r2SCAN calculations in the unnamed plane-wave code supplied the formation energy and product of resistivity and mean free path of the 10 crystals that contain rhenium in the following table.

| crystal | formation energy (eV/atom) | resistivity × mean free path (×10⁻¹⁶ Ω m²) |
|---|---|---|
| Re2W3 (R-3m) | 0.0528 | 6.319 |
| ReO3 (ReO3 type) | −1.7570 | 13.061 |
| NbRe (Cmme) | −0.0421 | 7.198 |
| Pt3Re (I4/mmm) | −0.0449 | 8.207 |
| Al2Re (P6_3/mmc) | 0.2337 | 19.430 |
| Ga2Re (P6_3/mmc) | 0.3095 | 18.126 |
| NbRe2 (I4/mmm) | −0.0807 | 6.175 |
| VRe (CsCl type) | −0.4410 | 10.402 |
| ReC2 (P6_3/mmc) | 1.3759 | 6.702 |
| NbRe2 (CdI2 type) | −0.0739 | 5.700 |

No crystal in the table exceeds Al2Re in product of resistivity and mean free path (19.430 ×10⁻¹⁶ Ω m²), and none falls below NbRe2 (CdI2 type) (5.700 ×10⁻¹⁶ Ω m²). As far as this table goes, the formation energy does not follow the product of resistivity and mean free path in any clear way.